The table lists the volume per atom, minimum direct gap and minimum optical phonon frequency of 7 crystals of space group P-3, calculated with PBE in VASP.

| crystal | volume per atom (Å³) | minimum direct gap (eV) | min. optical phonon at Γ (cm⁻¹) |
|---|---|---|---|
| TiTl2As2S6 | 25.5 | 1.065 | 33 |
| Tl2SnAs2S6 | 27.0 | 1.136 | 32 |
| K2SnAs2S6 | 26.8 | 1.302 | 55 |
| HfTl2As2S6 | 26.7 | 1.924 | 31 |
| BaNa2MgP2O8 | 12.5 | 5.303 | 78 |
| CaLi2MgP2O8 | 10.7 | 5.615 | -55 |
| SrLi2MgP2O8 | 11.0 | 5.739 | 90 |

In most cases, a crystal with a larger minimum direct gap has a smaller volume per atom. Compare K2SnAs2S6 and TiTl2As2S6: the minimum direct gap of K2SnAs2S6 is larger (1.302 eV against 1.065 eV), but its volume per atom is larger (26.8 Å³ against 25.5 Å³). The largest volume per atom belongs to Tl2SnAs2S6 at 27.0 Å³, the smallest volume per atom to CaLi2MgP2O8 at 10.7 Å³. Averaged over the 4 crystals that contain sulfur, the volume per atom is 26.5 Å³. For the others it is 11.4 Å³. In this table a negative frequency denotes an imaginary mode. Its presence means the structure is unstable as given.